We calculated the mean nearest-neighbour distance and density of 15 crystals that contain oxygen with CHGNet 0.3.0+D3(BJ), running the calculations in the chgnet package. The table gathers the results. Unlike the other values, the mean atomic mass is simply worked out from the formula of each crystal.

| crystal | mean nearest-neighbour distance (Å) | density (g/cm³) | mean atomic mass (u) |
|---|---|---|---|
| BiIO (Pnma) | 2.5934 | 7.952 | 117.3 |
| Ba3In2O6 (I4/mmm) | 2.2660 | 6.305 | 67.1 |
| ZrTiPb2O6 (P4mm) | 2.0527 | 7.781 | 64.9 |
| Ta2O5 (P2_1/m) | 1.8691 | 8.581 | 63.1 |
| AlBiO3 (R3c) | 1.9869 | 8.570 | 56.8 |
| ZrHfO4 (I4_1/a) | 2.0534 | 8.174 | 55.6 |
| BaZrO3 (cubic perovskite) | 2.2909 | 6.062 | 55.3 |
| CuWO4 (P-1) | 1.8833 | 7.625 | 51.9 |
| Ba3Ti2SnO9 (Cmmm) | 2.1610 | 6.366 | 51.4 |
| BaTiO3 (P4mm) | 2.0914 | 5.908 | 46.6 |
| Cd2SeSO8 (Amm2) | 1.6924 | 4.662 | 38.7 |
| Sc3Ga3WO12 (R3) | 1.9519 | 5.776 | 37.9 |
| Mg3Zn5O8 (Imm2) | 1.9541 | 4.368 | 33.0 |
| K6Si2O7 (P2_1/c) | 2.0619 | 2.617 | 26.9 |
| TiO2 (Fd-3m) | 1.8156 | 1.799 | 26.6 |

Scanning the density column, you will find the largest value for Ta2O5, at 8.581 g/cm³, and the smallest for TiO2, at 1.799 g/cm³. Sort the rows by density and the mean atomic mass mostly climbs along with it, so a higher density usually means a higher mean atomic mass. Not every pair follows this rule. ZrHfO4 has a higher density than Ba3In2O6 (8.174 g/cm³ against 6.305 g/cm³), yet its mean atomic mass is lower: 55.6 u against 67.1 u. Why is Ba3In2O6 less dense than ZrHfO4 when its atoms are heavier? The answer is space: each atom in Ba3In2O6 occupies 17.7 Å³, while in ZrHfO4 it occupies 11.3 Å³. We cannot tell from these calculations whether all of the crystals can be made. Some of them exist only on paper.